Summary of band gaps in crystals of space group R3m that contain arsenic

The table lists the band gaps of 9 crystals of space group R3m that contain arsenic, calculated with r2SCAN in VASP. Structural relaxation was done separately, with PBE. The mean atomic mass is not a calculated result but follows from the formula.

```
crystal      mean atomic mass (u)  band gap (eV)
Mg2AsCl                      39.7            0.3
Ga2In3Sb4As                 104.6            0.0
Zr2Co2SbAs                   82.8            1.2
NiAgAsBr                     80.3            0.0
Mg2AsF                       35.6            1.6
MgIrAs2                      91.6            0.0
AlGa2InAs4                   72.6            0.2
Mg2AsBr                      50.9            0.5
Mg2AsI                       62.6            1.2
```

Down the group, the band gap does not change in one direction: Mg2AsF 1.6 eV, Mg2AsCl 0.3 eV, Mg2AsBr 0.5 eV, Mg2AsI 1.2 eV. Broadly, a larger band gap goes with a lower mean atomic mass in this set. Despite a band gap of 1.2 eV, larger than the 0.3 eV of Mg2AsCl, Zr2Co2SbAs has a mean atomic mass of 82.8 u, which is higher than the 39.7 u of Mg2AsCl.